Calculated transverse speed of sound, elastic constant C13 and estimated Vickers hardness of crystals of three elements

This table gives calculated transverse speed of sound, elastic constant C13 and estimated Vickers hardness for 15 crystals of three elements. The calculations used PET-MAD-S 1.6+D3(BJ) and were run in UPET. Mean atomic masses were taken from the formulas rather than calculated.

| crystal | transverse speed of sound (km/s) | C13 (GPa) | estimated Vickers hardness (GPa) | mean atomic mass (u) |
|---|---|---|---|---|
| GaIn5Sb6 (P-4m2) | 1.998 | 35.95 | 3.43 | 114.53 |
| In2SbP (P-4m2) | 2.120 | 43.66 | 3.64 | 95.59 |
| AlGa4Sb5 (R3m) | 2.299 | 27.09 | 4.25 | 91.47 |
| AlIn4As5 (R3m) | 2.247 | 35.38 | 4.06 | 86.09 |
| AlGa4As5 (R3m) | 2.854 | 31.34 | 6.19 | 68.05 |
| Ga3As2P (P3m1) | 2.961 | 32.24 | 6.62 | 65.00 |
| Al2SbAs (R3m) | 2.815 | 32.19 | 4.83 | 62.66 |
| AlGa4P5 (I-4) | 3.599 | 59.62 | 7.48 | 46.07 |
| Al5As3P2 (I-4m2) | 3.647 | 55.45 | 6.50 | 42.16 |
| Si3Sn3N8 (P-6) | 3.655 | 55.53 | 10.17 | 39.46 |
| SiGe5N8 (R-3m) | 5.423 | 83.48 | 27.96 | 35.95 |
| GaBP2 (R3m) | 4.654 | 52.71 | 12.47 | 35.62 |
| Si3Ge3N8 (R3) | 5.283 | 118.81 | 20.15 | 29.59 |
| Al5GaN6 (P31m) | 5.717 | 98.20 | 18.83 | 24.06 |
| B2PN (P-4m2) | 7.973 | 138.56 | 31.12 | 16.65 |

Crystals with a higher elastic constant C13 tend to have a lower mean atomic mass. GaIn5Sb6 and AlGa4As5 run the other way. The elastic constant C13 of GaIn5Sb6, at 35.95 GPa, is higher than the 31.34 GPa of AlGa4As5, yet the mean atomic mass of GaIn5Sb6 is higher, at 114.53 u against 68.05 u. Of all entries, B2PN has the highest elastic constant C13 (138.56 GPa) and AlGa4Sb5 the lowest elastic constant C13 (27.09 GPa).